### Band gaps of crystals of space group I-4m2 that contain phosphorus

For 6 crystals of space group I-4m2 that contain phosphorus, the table gives band gaps as calculated with WC in FLEUR. All structures come from an earlier relaxation with r2SCAN, a different method. Unlike the other columns, the mean atomic mass comes from the formula, not from the calculations.

| crystal | mean atomic mass (u) | band gap (eV) |
|---|---|---|
| In3BiP2 | 102.6 | 0.000 |
| In3SbP2 | 88.0 | 0.000 |
| In3As2P | 87.5 | 0.000 |
| Ga3As2P | 65.0 | 0.755 |
| AlIn4P5 | 64.1 | 0.857 |
| Al3As2P | 43.6 | 1.338 |

Step by step down the group, the band gap goes down: Al3As2P 1.338 eV, Ga3As2P 0.755 eV, In3As2P 0.000 eV. A tendency is clear: where the mean atomic mass is higher, the band gap is mostly smaller.